For 13 zinc-doped crystals, the substitution energy, change in volume per atom, distance to the site's neighbours and maximum gap near the Fermi level were calculated with PBEsol, using the unnamed code, and are given in the following table.

| crystal | crystal structure | defect | substitution energy (eV) | change in volume (%) | mean distance to neighbours (Å) | max. gap near the Fermi level (eV) |
|---|---|---|---|---|---|---|
| AlAgHg2S4 | I-42m | Zn-doped, cell of 40 atoms | -0.349 | 0.094 | 2.370 | 0.46 |
| Ga3InCu4O8 | P2/m | Zn-doped, cell of 32 atoms | 0.147 | 1.390 | 1.901 | 0.31 |
| KInTe2 | I4/mcm | Zn-doped, cell of 32 atoms | 0.917 | -1.484 | 2.692 | 0.98 |
| Al4Ga3P7 | R3m | Zn-doped, cell of 42 atoms | 1.069 | -0.183 | 2.349 | 1.15 |
| MgHgS2 | Cm | Zn-doped, cell of 32 atoms | 1.238 | -0.976 | 2.336 | 0.99 |
| MgGa2GeN4 | I-4 | Zn-doped, cell of 40 atoms | 2.441 | 0.263 | 1.997 | 1.75 |
| GaAlN2 | Cm | Zn-doped, cell of 36 atoms | 2.623 | 0.218 | 1.994 | 2.74 |
| YGaO3 | Pnma | Zn-doped, cell of 40 atoms | 2.990 | 0.432 | 2.037 | 3.71 |
| LiHS | Ama2 | Zn-doped, cell of 48 atoms | 3.096 | -1.508 | 2.344 | 3.09 |
| BaMgF4 | Cmc2_1 | Zn-doped, cell of 24 atoms | 3.656 | 0.530 | 2.039 | 5.95 |
| LiAlO2 | P4_12_12 | Zn-doped, cell of 32 atoms | 3.968 | 2.915 | 2.075 | 3.87 |
| AlAgO2 | R-3m | Zn-doped, cell of 28 atoms | 5.270 | 1.277 | 2.062 | 1.58 |
| GaBO3 | R-3c | Zn-doped, cell of 40 atoms | 6.198 | 2.834 | 1.779 | 3.36 |

The largest change in volume per atom in the table belongs to Zn-doped LiAlO2, with 2.915 %, and the smallest to Zn-doped LiHS, with -1.508 %. Crystals with a larger change in volume per atom tend to have a smaller distance to the site's neighbours.

Of Zn-doped LiAlO2 and Zn-doped GaAlN2, it is Zn-doped LiAlO2 that has the larger change in volume per atom (2.915 %, against 0.218 % for Zn-doped GaAlN2). Its distance to the site's neighbours, however, is larger: 2.075 Å against 1.994 Å. Another case of this kind concerns Zn-doped AlAgO2 and Zn-doped MgGa2GeN4. Although the change in volume per atom of Zn-doped AlAgO2 (1.277 %) is larger than that of Zn-doped MgGa2GeN4 (0.263 %), the distance to the site's neighbours of Zn-doped AlAgO2, 2.062 Å, is larger than the 1.997 Å found for Zn-doped MgGa2GeN4. The 5 crystals that contain oxygen have a mean change in volume per atom of 1.770 %. For the remaining crystals the mean is -0.381 %. All defects considered are neutral. Their energies are given for exchange of atoms with the pure elements.